**Calculated minimum optical phonon frequency, mean nearest-neighbour distance and density of states near the Fermi level for crystals that contain platinum**

Listed below are 8 crystals that contain platinum with their minimum optical phonon frequency, mean nearest-neighbour distance and density of states near the Fermi level, as calculated with r2SCAN in GPAW.

| crystal | structure | min. optical phonon at Γ (cm⁻¹) | mean nearest-neighbour distance (Å) | DOS within 0.2 eV of the Fermi level (states/eV per atom) |
|---|---|---|---|---|
| LiPtSi | half-Heusler | 252.43 | 2.47 | 0.4 |
| Al3Pt2 | P-3m1 | 111.92 | 2.52 | 0.2 |
| Al2Pt | antifluorite | 236.30 | 2.56 | 0.4 |
| InCuPt | half-Heusler | 111.49 | 2.58 | 0.4 |
| Al2CuPt | P4/mmm | 96.75 | 2.60 | 0.2 |
| HfPt | Cmcm | 88.64 | 2.74 | 0.4 |
| In2Pt | antifluorite | 136.36 | 2.77 | 0.4 |
| CaPt2 | cubic Laves | 69.09 | 2.87 | 0.6 |

The highest minimum optical phonon frequency was calculated for LiPtSi, at 252.43 cm⁻¹, and the lowest minimum optical phonon frequency for CaPt2, at 69.09 cm⁻¹. The crystals with the larger mean nearest-neighbour distance generally had the lower minimum optical phonon frequency. An exception was In2Pt: its mean nearest-neighbour distance of 2.77 Å was larger than the 2.58 Å of InCuPt, yet its minimum optical phonon frequency, 136.36 cm⁻¹, was higher than that of InCuPt, 111.49 cm⁻¹.